**Crystals that contain copper and their density, density of states near the Fermi level and volume per atom**

We calculated the density, density of states near the Fermi level and volume per atom of 6 crystals that contain copper with PBEsol. The runs were done in SIESTA. The table shows the results. Note on the mean atomic mass: it is taken from the formula. It was not calculated.

| crystal | structure | density (g/cm³) | DOS within 0.2 eV of the Fermi level (states/eV per atom) | mean atomic mass (u) | volume per atom (Å³) |
|---|---|---|---|---|---|
| CoCu2AuSn4 | P3m1 | 9.521 | 0.41 | 107.23 | 18.702 |
| In2Cu3Ag3 | Pm | 9.705 | 0.30 | 92.99 | 15.911 |
| InNiCuPd | Pmmm | 10.191 | 0.32 | 85.87 | 13.992 |
| TiInCu2 | Heusler | 8.163 | 0.48 | 72.44 | 14.737 |
| CaCu2Si2 | I4/mmm | 4.673 | 0.30 | 44.67 | 15.872 |
| LiAlCu2 | Heusler | 5.462 | 0.27 | 40.25 | 12.238 |

The mean atomic mass and the volume per atom tend to rise together. A higher mean atomic mass mostly goes with a larger volume per atom. Compare InNiCuPd and CaCu2Si2. InNiCuPd has a higher mean atomic mass, 85.87 u against 44.67 u. Yet its volume per atom is smaller, 13.992 Å³ against 15.872 Å³. The largest value of the volume per atom is 18.702 Å³, for CoCu2AuSn4. The smallest is 12.238 Å³, for LiAlCu2.